### Computed Debye temperature and formation energy of crystals that contain sulfur

The table lists Debye temperature and formation energy for 10 crystals that contain sulfur. We compute every value with PET-OMat-S, running UPET.

| crystal | structure | elastic Debye temperature (K) | formation energy (eV/atom) |
|---|---|---|---|
| ZnCd4Te2Se2S | Cm | 189.83 | -0.5539 |
| SrAg2S2 | I4_1/amd | 202.56 | -0.9187 |
| Zn2CdHgS4 | P1 | 251.37 | -0.5824 |
| Zn3TeS2 | P3m1 | 280.68 | -0.6371 |
| Zn4Se3S | P3m1 | 281.70 | -0.7274 |
| CdCu2SiS4 | Aem2 | 290.01 | -0.3979 |
| Cu2SeS | R-3m | 321.23 | -0.0690 |
| LiCrSeS | Cm | 351.39 | -0.9250 |
| GaFe4S8 | F-43m | 372.07 | -0.4306 |
| NaLi5S3 | Imm2 | 425.21 | -1.2796 |

We find no clear link between formation energy and Debye temperature across this table. The formation energy runs from -1.2796 eV/atom for NaLi5S3 up to -0.0690 eV/atom for Cu2SeS. Keep in mind that calculations like these cannot show whether every one of these crystals can be made. Some exist only on paper.